# The density, effective electron mass and effective hole mass of crystals that contain tellurium

We look at 10 crystals that contain tellurium in this table. The columns hold the density, effective electron mass and effective hole mass. Every value was calculated with CP2K 2026.2 using LDA.

\begin{tabular}{lrrrr}
\hline
crystal & structure & density (g/cm³) & electron mass (mₑ) & hole mass (mₑ) \\
\hline
MgCd4Te5 & R3m & 5.518 & 0.071 & 0.18 \\
MgZnTe2 & P3m1 & 4.768 & 0.106 & 0.28 \\
AlInTeSe & P3m1 & 4.973 & 0.109 & 0.32 \\
MgCdTeSe & Pmm2 & 4.768 & 0.110 & 0.27 \\
AlInTeSe & Pm & 4.999 & 0.119 & 0.19 \\
Mg3CdTe4 & Pm & 4.345 & 0.132 & 0.37 \\
Mg6CdTe4Se3 & R3m & 3.978 & 0.159 & 0.34 \\
Ge2SnTe2Se & P1 & 6.295 & 0.198 & 0.09 \\
AlGa3TeSeS2 & P1 & 4.251 & 0.338 & 0.61 \\
MgPbTeSe & P3m1 & 5.454 & 0.356 & 0.38 \\
\hline
\end{tabular}

For Ge2SnTe2Se the density is 6.295 g/cm³. No crystal in the table goes above that. For Mg6CdTe4Se3 it is 3.978 g/cm³, and none goes below. The density and the effective hole mass tend to move in opposite directions in this table. A crystal with a higher density will most often have a smaller effective hole mass. A few may break the pattern. Here is a case that breaks the rule. MgPbTeSe has a density of 5.454 g/cm³, MgZnTe2 one of 4.768 g/cm³. So the density is higher for MgPbTeSe. Its effective hole mass is 0.38 mₑ, though, and that is larger than 0.28 mₑ for MgZnTe2.